## Maximum gap near the Fermi level and distance to the site's neighbours of point defects in crystals that contain oxygen

The values below are calculated with PBEsol in the unnamed plane-wave code and cover the maximum gap near the Fermi level and distance to the site's neighbours of 9 point defects in crystals that contain oxygen.

```
crystal,crystal structure,defect,max. gap near the Fermi level (eV),mean distance to neighbours (Å)
Cu2O,Pn-3m,"Mn-doped, cell of 24 atoms",0.3,1.8727
BaCu2O2,I4_1/amd,"Ag-doped, cell of 30 atoms",1.3,2.0610
TiO2,Pnma,25% Sb,2.2,2.0471
Ca2SnO4,Pbam,"Ge-doped, cell of 56 atoms",2.8,1.9745
MgZnO2,Cm,"La-doped, cell of 32 atoms",1.7,2.2512
Mg2SiO4,P-3m1,"In-doped, cell of 42 atoms",4.0,2.0425
Ta2O5,Pmmn,6.25% V,1.7,1.9181
GaBO3,R-3c,"Zn-doped, cell of 40 atoms",3.4,1.7790
ZnGeO3,Pnma,"Ga-doped, cell of 40 atoms",1.7,1.9758
```

- The largest distance to the site's neighbours belongs to La-doped MgZnO2, with 2.2512 Å. At the other end, the distance to the site's neighbours of Zn-doped GaBO3 is smallest, with 1.7790 Å.
- No consistent trend links the distance to the site's neighbours to the maximum gap near the Fermi level among the crystals listed.
- The maximum gap near the Fermi level separates Ag-doped BaCu2O2 (1.3 eV) clearly from In-doped Mg2SiO4 (4.0 eV), even though their values of distance to the site's neighbours are nearly equal at 2.0610 Å and 2.0425 Å.